Band gaps of crystals that contain magnesium

Here we turn to 8 crystals that contain magnesium. Their band gaps, as calculated with revTPSS in VASP 6.6.1, are listed in the table that follows. Before these calculations were made, the crystal structures had been relaxed with a different method, HSE06. The mean atomic mass in the table is not a result of the calculations but follows directly from the formula.

\begin{tabular}{lrrr}
\hline
crystal & structure & mean atomic mass (u) & band gap (eV) \\
\hline
MgInAgSe3 & Cm & 80.7 & 0.4 \\
Mg6Te5Se & C2/m & 71.9 & 0.8 \\
MgGeS3 & R-3 & 38.6 & 1.1 \\
MgGeO3 & R-3 & 29.0 & 4.3 \\
MgCuAgSiS4 & I-4 & 44.0 & 1.6 \\
MgTe & NiAs type & 76.0 & 1.0 \\
Sr2MgSb2 & Cmc2\_1 & 88.6 & 0.9 \\
Mg2PN3 & Cmc2\_1 & 20.3 & 3.7 \\
\hline
\end{tabular}

The band gap ranges from 0.4 eV for MgInAgSe3 up to 4.3 eV for MgGeO3. In most cases, a crystal with a higher mean atomic mass has a smaller band gap, though this should be read as a tendency rather than a strict rule. The tendency does not hold for MgGeO3 and Mg2PN3. With a higher mean atomic mass (29.0 u against 20.3 u), MgGeO3 still has a larger band gap (4.3 eV against 3.7 eV).